The table below lists the effective electron mass and minimum direct gap of 7 crystals of space group P-3m1. All values were calculated with LDA in SIESTA. Before these calculations, the crystal structures had been relaxed with PBE.

```
crystal     electron mass (mₑ)  minimum direct gap (eV)
Al2InN3                    0.4                     2.77
HgSnPb4S6                  0.2                     0.37
HgSnPb4Se6                 0.1                     0.32
NaLiCu2Te2                 0.1                     0.74
NaLiAg2Te2                 0.1                     0.42
ScAl3O6                    1.9                     4.07
ScInN2                     0.3                     1.03
```

The minimum direct gap ranges from 0.32 eV for HgSnPb4Se6 to 4.07 eV for ScAl3O6. It can be seen that effective electron mass and minimum direct gap mostly rise together: the crystals with a larger effective electron mass usually have a larger minimum direct gap. Not all crystals follow the trend, as HgSnPb4S6 and NaLiCu2Te2 show. The effective electron mass is larger for HgSnPb4S6 (0.2 mₑ versus 0.1 mₑ), but the minimum direct gap of HgSnPb4S6, 0.37 eV, is smaller than that of NaLiCu2Te2, 0.74 eV.